For 11 point defects in crystals that contain rhenium, the table gives the outward shift of the neighbours and defect formation energy as calculated with MACE-MPA-0 in MACE.

```
crystal,crystal structure,defect,mean outward shift of neighbours (Å),defect formation energy (eV)
Re2C,P6_3/mmc,"C vacancy, cell of 23 atoms",-0.01,0.74
ReTcO6,P4/mmm,"Tc vacancy, cell of 31 atoms",0.05,9.34
ReMoTe2S2,Imm2,"Re vacancy, cell of 23 atoms",-0.06,2.34
Re,hcp,"Re vacancy, cell of 35 atoms",0.00,3.20
ReTeS,F-43m,"Re-on-S antisite, cell of 24 atoms",-0.02,3.84
ScTaZnRe,F-43m,"Sc-on-Re antisite, cell of 32 atoms",0.11,1.50
NbReB4,P-6m2,"B vacancy (site 1 of 6), cell of 47 atoms",0.10,2.14
ReW2MoS8,–,"S-on-W antisite, sheet, cell of 36 atoms",0.03,4.61
Be4GaRe,F-43m,"Ga vacancy, cell of 23 atoms",-0.01,2.49
VReB4,P-6m2,"Re vacancy, cell of 23 atoms",-0.02,3.90
Re3WB8,Imm2,"Re vacancy (site 2 of 2), cell of 23 atoms",0.02,5.11
```

- At the extremes of outward shift of the neighbours stand the Sc-on-Re antisite in ScTaZnRe with 0.11 Å and the Re vacancy in ReMoTe2S2 with -0.06 Å.
- The values of defect formation energy and outward shift of the neighbours in the table appear unrelated.
- The mean outward shift of the neighbours is -0.02 Å for the 3 crystals that contain sulfur and 0.03 Å for all others.

Defect energies are given for neutral defects, with atoms exchanged with the pure elements.